**Shear modulus and longitudinal speed of sound across crystals that contain carbon**

The table lists shear modulus and longitudinal speed of sound for 17 crystals that contain carbon. We compute every value with PET-OMat-S, running UPET.

```
crystal    structure  shear modulus (GPa)  longitudinal speed of sound (km/s)
GePb4C3        P-4m2                   30                               3.455
Ge2Sn5C3        Imm2                   43                               4.638
TiTaSiC          R3m                   42                               5.275
Hf4CN2        I4/mmm                  122                               5.314
Ta6CN2         P-31c                  126                               5.441
Fe8CN          Fm-3m                   44                               5.455
Si3GeSnC          Cm                   38                               5.673
Zn2Ni6C        Fm-3m                   77                               5.773
W6C5            C2/m                  173                               6.036
Ta3Nb3C5N         C2                  136                               6.610
TaNb5C6         Amm2                   85                               6.700
LaLuB4C4        P4/m                  109                               7.075
TiGeC2        P6_3mc                   69                               7.306
Nb3VWC5          R3m                  163                               7.620
Si5PbC6         P3m1                  134                               8.414
Si7PbC8         P3m1                  146                               9.077
V3CN2           C2/m                  164                               9.220
```

The shear modulus runs from 30 GPa for GePb4C3 up to 173 GPa for W6C5. The table shows a clear tendency. Crystals whose shear modulus is higher mostly have a longitudinal speed of sound that is higher too.

Compare Ta6CN2 with TiGeC2. With 126 GPa against 69 GPa, Ta6CN2 has the higher shear modulus, yet its longitudinal speed of sound of 5.441 km/s comes out lower than the 7.306 km/s we find for TiGeC2. Group the 4 crystals that contain germanium together, and their mean shear modulus comes to 45 GPa. The rest come to 117 GPa.